Maximum shift of a host atom, outward shift of the neighbours and defect formation energy of point defects in crystals that contain nitrogen

We used VASP 6.6.1 with PBEsol to calculate the maximum shift of a host atom, outward shift of the neighbours and defect formation energy of 17 point defects in crystals that contain nitrogen, and the table summarizes what came out.

```
crystal    crystal structure                                                                defect  max. shift of a host atom (Å)  mean outward shift of neighbours (Å)  defect formation energy (eV)
MgGeN2                  P3m1  Ge vacancy, +2% biaxial strain in the (0001) plane, cell of 35 atoms                            0.5                                 0.453                          6.49
AlGaIn2N4                I-4                            In vacancy (site 1 of 2), cell of 31 atoms                            0.4                                 0.348                          5.61
Al2In5N7                  C2                            In vacancy (site 1 of 3), cell of 27 atoms                            0.3                                 0.207                          6.03
YSc2In3N6               P3m1                            Sc vacancy (site 1 of 2), cell of 35 atoms                            0.2                                 0.166                          9.45
Li3N                P6_3/mmc                                    Li-on-N antisite, cell of 24 atoms                            0.2                                 0.166                          5.10
ScZr2CN2                P3m1                    Zr vacancy (next to 3 C and 3 N), cell of 23 atoms                            0.1                                 0.095                          7.37
ZrTi3N4                Pm-3m                                          Ti vacancy, cell of 31 atoms                            0.1                                 0.084                          3.58
Ta2NbN3                 Pmm2                            Ta vacancy (site 3 of 3), cell of 23 atoms                            0.1                                 0.069                          5.27
Al4GaN5                  R3m                     Ga-on-Al antisite (site 2 of 4), cell of 40 atoms                            0.1                                 0.045                          1.77
TaMo3N4                P-6m2                            Mo vacancy (site 2 of 2), cell of 31 atoms                            0.1                                 0.021                          1.03
Zr2Hf2C3N               R-3m             N-on-C antisite (next to 3 Hf and 3 Zr), cell of 32 atoms                            0.0                                 0.007                         -2.08
YAl2N3                Cmc2_1                             N vacancy (3-fold site), cell of 35 atoms                            0.1                                 0.005                          4.67
HfTaN2                 P-6m2                                           N vacancy, cell of 35 atoms                            0.1                                 0.002                          3.34
TaNb2N3                P-6m2                                   Ta-on-Nb antisite, cell of 24 atoms                            0.0                                -0.009                          0.03
ZrHfCN                  P3m1                                   Hf-on-Zr antisite, cell of 36 atoms                            0.0                                -0.018                         -0.10
ZrHfN2                P4/mmm                                   Hf-on-Zr antisite, cell of 32 atoms                            0.0                                -0.036                         -0.09
GaInN2                  P3m1                                   Ga-on-In antisite, cell of 36 atoms                            0.2                                -0.155                         -1.37
```

As a rule, though not in every case, the crystals with a larger outward shift of the neighbours are also those with a higher defect formation energy. The In vacancy in AlGaIn2N4 and the Zr vacancy in ScZr2CN2 go against this tendency: with an outward shift of the neighbours of 0.348 Å, the In vacancy in AlGaIn2N4 exceeds the Zr vacancy in ScZr2CN2 (0.095 Å) in this respect, yet its defect formation energy, 5.61 eV, is lower than that of the Zr vacancy in ScZr2CN2, 7.37 eV. The Ge vacancy in MgGeN2 stands out with the largest outward shift of the neighbours, 0.453 Å, whereas the smallest value, -0.155 Å, is found for the Ga-on-In antisite in GaInN2. The defects are neutral, and their energies are for atoms exchanged with the pure elements.